# Calculated minimum optical phonon frequency and band gap for crystals that contain bismuth

Here we have 12 crystals that contain bismuth, and for each of them the minimum optical phonon frequency and band gap as calculated with rev-vdW-DF2. The calculations were run in CP2K 2026.2.

| crystal | min. optical phonon at Γ (cm⁻¹) | band gap (eV) |
|---|---|---|
| BaLiBi (P-6m2) | 65 | 0.348 |
| K3Bi (Fm-3m) | 57 | 0.206 |
| BiSbSe3 (R3m) | 47 | 0.000 |
| Bi2Se3 (R-3m) | 43 | 0.186 |
| Bi2Te3 (R-3m) | 41 | 0.303 |
| LiCdBi (P4/nmm) | 39 | 0.000 |
| Bi2Te2S (R-3m) | 39 | 0.258 |
| GeBiSbTe4 (R3m) | 32 | 0.408 |
| ScGeBiTe4 (R3m) | 32 | 0.718 |
| Sr2Bi2Se5 (P-3m1) | 27 | 0.577 |
| Ag2PbBiI (P3m1) | 20 | 0.265 |
| BaPd2Bi2 (P4/mmm) | -33 | 0.000 |

If we separate out the 4 crystals that contain tellurium, their mean band gap is 0.422 eV, against 0.198 eV for the rest. The minimum optical phonon frequency and the band gap do not appear to be connected in any evident way here.

In this table, a negative phonon frequency should be read as an imaginary frequency, and an imaginary frequency tells us that the structure is not stable in this form.